Electron–phonon coupling constant, basal-plane Drude plasma energy and basal-plane product of resistivity and mean free path, calculated for crystals of space group I4/mmm that contain platinum

This table holds calculated electron–phonon coupling constant, basal-plane Drude plasma energy and basal-plane product of resistivity and mean free path for 13 crystals of space group I4/mmm that contain platinum. The method was PBEsol, and the program was the unnamed code.

| crystal | electron–phonon coupling λ | basal-plane Drude plasma energy (eV) | basal-plane product of resistivity and mean free path (×10⁻¹⁶ Ω m²) |
|---|---|---|---|
| Cu3Pt | 0.1 | 6.23 | 10.16 |
| Au3Pt | 0.1 | 6.58 | 11.27 |
| NiCu2Pt | 0.2 | 6.22 | 6.00 |
| Pt3Re | 0.3 | 6.64 | 6.60 |
| AuPt2 | 0.3 | 6.61 | 5.86 |
| Pt3W | 0.4 | 5.57 | 7.89 |
| Pt | 0.4 | 9.90 | 4.08 |
| AuPt3 | 0.4 | 6.08 | 6.37 |
| AgPt2 | 0.4 | 6.65 | 5.57 |
| PdPt2 | 0.4 | 7.72 | 4.02 |
| Pt2Rh | 0.6 | 8.34 | 3.30 |
| Ta2PtRu | 0.6 | 6.89 | 6.70 |
| LaPt2B2C | 0.7 | 4.72 | 13.52 |

As a rule, though not in every case, the crystals with a higher basal-plane Drude plasma energy have a smaller basal-plane product of resistivity and mean free path. Au3Pt and AuPt3 go against this tendency. The basal-plane Drude plasma energy of Au3Pt is 6.58 eV and that of AuPt3 is 6.08 eV, but the basal-plane product of resistivity and mean free path of Au3Pt, 11.27 ×10⁻¹⁶ Ω m², is larger than that of AuPt3, 6.37 ×10⁻¹⁶ Ω m².

Au3Pt and AgPt2 match in basal-plane Drude plasma energy (6.58 eV against 6.65 eV) but not in basal-plane product of resistivity and mean free path (11.27 ×10⁻¹⁶ Ω m² against 5.57 ×10⁻¹⁶ Ω m²). The basal-plane Drude plasma energy is highest for Pt and lowest for LaPt2B2C.